**Table of band gaps: crystals of three elements**

For 11 crystals of three elements, band gaps were calculated with HSE06@PBE, using GPAW. The table gives the results. All crystals were relaxed with PBE+D3(BJ) first. The mean atomic mass is not a calculated result. It follows from the formula.

```
crystal        mean atomic mass (u)  band gap (eV)
SiCO4 (Cmmm)                   17.3            4.0
BeBrCl (Ima2)                  41.5            7.0
BaSiN2 (R3m)                   48.4            1.9
Mg2AsI (R3m)                   62.6            1.6
Sb8SeS11 (Pm)                  70.3            1.6
Mo2Se3S (Cm)                   76.8            1.2
YGaSe3 (P3m1)                  79.1            1.1
BiSbS3 (Pnma)                  85.4            1.6
W4SeS7 (Cm)                    86.6            1.3
GaIn3Se4 (Pm)                  91.3            1.0
Mo2TeSe3 (Cm)                  92.7            1.1
```

The table shows a tendency: a larger band gap goes mostly with a lower mean atomic mass. BiSbS3 and Mo2Se3S go against this. BiSbS3 has the larger band gap (1.6 eV against 1.2 eV), yet its mean atomic mass is higher: 85.4 u against 76.8 u.

Of all entries, BeBrCl shows the largest band gap (7.0 eV) and GaIn3Se4 the smallest (1.0 eV). Split the table into the 6 crystals that contain selenium and the rest. The mean band gap is 1.2 eV in the first group and 3.2 eV in the second.